# Table: change in volume per atom and distance to the site's neighbours of point defects in crystals that contain titanium

The table lists 9 point defects in crystals that contain titanium together with their change in volume per atom and distance to the site's neighbours. All values were calculated with r2SCAN in the unnamed code.

| crystal | crystal structure | defect | change in volume (%) | mean distance to neighbours (Å) |
|---|---|---|---|---|
| TiAl2 | Cmmm | Ta-doped, cell of 36 atoms | 0.1 | 2.8309 |
| Ti2AlN | P6_3/mmc | 25% Si | -1.6 | 2.8148 |
| TiO2 | rutile | 12.5% Br | 14.2 | 2.5040 |
| SrTiO3 | cubic perovskite | 12.5% Lu | -0.7 | 2.6692 |
| Ti5C2N3 | C2/m | 16.7% B | 1.8 | 2.1694 |
| TiAu | P4/nmm | 6.25% Ag | 0.0 | 2.9880 |
| TiPt3 | Cu3Au type | Mo-doped, cell of 32 atoms | 0.4 | 2.7899 |
| TiZnIr2 | Heusler | 25% W | 1.3 | 2.6420 |
| TiAg | P4/nmm | Mn-doped, cell of 32 atoms | -0.3 | 2.8545 |

The distance to the site's neighbours is largest for TiAu with 6.25% Ag (2.9880 Å) and smallest for Ti5C2N3 with 16.7% B (2.1694 Å). Compare the columns for distance to the site's neighbours and change in volume per atom. Where the distance to the site's neighbours is larger, the change in volume per atom is mostly smaller. Ta-doped TiAl2 and SrTiO3 with 12.5% Lu go against this tendency. Ta-doped TiAl2 has the larger distance to the site's neighbours of the two (2.8309 Å and 2.6692 Å), but its change in volume per atom of 0.1 % is larger than that of SrTiO3 with 12.5% Lu, which is -0.7 %.